For this table we calculated the mean nearest-neighbour distance, density and formation energy of 8 crystals of three elements, using r2SCAN as implemented in VASP 6.6.1. The mean atomic mass is not a calculated result. It follows directly from the formula.

```
crystal           mean atomic mass (u)  mean nearest-neighbour distance (Å)  density (g/cm³)  formation energy (eV/atom)
TiGeO4 (P2_1/c)                  30.75                               1.8982            5.154                      -2.575
CaRuO3 (I4/mcm)                  37.83                               2.0637            5.465                      -2.059
MoTe3O12 (Pmmm)                  41.92                               1.8793            5.235                      -1.144
Sc3In2N5 (C2/m)                  43.45                               2.2473            6.026                      -1.271
Rb4GeO4 (P-1)                    53.17                               2.2121            4.169                      -1.793
W2MoS9 (Cmmm)                    62.68                               2.3317            3.767                      -0.085
TiTaN (P31m)                     80.94                               2.1138           10.544                      -1.284
Zn4Te3Se (I-42m)                 90.41                               2.5411            5.562                      -0.626
```

The mean nearest-neighbour distance spans from 1.8793 Å for MoTe3O12 up to 2.5411 Å for Zn4Te3Se. Looking at mean atomic mass and mean nearest-neighbour distance side by side, most crystals with a higher mean atomic mass also show a larger mean nearest-neighbour distance. One exception is TiTaN. Its mean atomic mass is higher than that of Sc3In2N5 (80.94 u against 43.45 u), yet its mean nearest-neighbour distance is smaller (2.1138 Å against 2.2473 Å).